# The formation energy and volume per atom of crystals that contain lithium

For 10 crystals that contain lithium, the formation energy and volume per atom were calculated with PBE, using GPAW. The results are collected in the table that follows. The mean atomic mass in the table is not a result of the calculations. It follows directly from the chemical formula.

| crystal | structure | mean atomic mass (u) | formation energy (eV/atom) | volume per atom (Å³) |
|---|---|---|---|---|
| Li5As | R32 | 18 | -0.3107 | 16.362 |
| LiAl2Ni | Heusler | 30 | -0.4676 | 12.813 |
| Li9Sn4 | P6_3/mmc | 41 | -0.3755 | 19.218 |
| LiFeAs | P4/nmm | 46 | -0.4278 | 14.679 |
| LiSbS2 | P2_1/m | 48 | -0.6649 | 21.813 |
| LiMg2In2Ni3 | P-4m2 | 58 | -0.2235 | 15.320 |
| LiGaSe2 | Ama2 | 59 | -0.8658 | 24.128 |
| Li9Pb4 | P6_3/mmc | 69 | -0.3078 | 20.496 |
| LiHgP | half-Heusler | 80 | -0.3153 | 19.588 |
| Li3BiTe4 | I-42m | 93 | -0.4809 | 33.492 |

Of all the entries, Li3BiTe4 shows the largest volume per atom and LiAl2Ni the smallest: 33.492 Å³ against 12.813 Å³. Crystals with a larger volume per atom tend, on the whole, to have a higher mean atomic mass as well.

The tendency does not hold everywhere. For Li5As, the volume per atom is 16.362 Å³, above the 14.679 Å³ of LiFeAs, but the mean atomic mass of Li5As, 18 u, is lower than that of LiFeAs, 46 u. Also at odds with the trend are Li9Sn4 and LiMg2In2Ni3. The volume per atom of Li9Sn4, 19.218 Å³, is larger than that of LiMg2In2Ni3, 15.320 Å³, whereas the mean atomic mass of Li9Sn4, 41 u, is lower than the 58 u found for LiMg2In2Ni3. Li9Sn4 and LiHgP have nearly the same volume per atom, 19.218 Å³ and 19.588 Å³, but clearly different mean atomic masses: 41 u and 80 u.